## Calculated band gaps for crystals of space group P-4m2 that contain oxygen

Calculated with LDA (VWN) in FLEUR MaX-R8.1: band gaps for 12 crystals of space group P-4m2 that contain oxygen. The input structures are PBEsol relaxed structures. Mean atomic mass is taken from the formula alone.

```
crystal	mean atomic mass (u)	band gap (eV)
LuTaO4	69.99	1.963
LaTaO4	63.98	1.917
YTaO4	55.64	2.288
LaNbO4	49.30	1.324
Zr2HfNbO8	48.49	0.000
Zr3HfO8	48.35	4.037
ScTaO4	48.32	2.506
Cu2SO	43.79	0.000
MgCdO2	42.18	0.982
Mg2ZnCdO4	36.30	1.324
ScNbO4	33.64	1.821
MgZnO2	30.42	1.933
```

In the series ScTaO4 2.506 eV, YTaO4 2.288 eV, LaTaO4 1.917 eV, one element moves down its group and band gap decreases at every step. In this set, band gap does not follow mean atomic mass in any clear way. Mean atomic mass is almost the same for LaNbO4 and Zr3HfO8, 49.30 u and 48.35 u, while band gap differs clearly: 1.324 eV against 4.037 eV.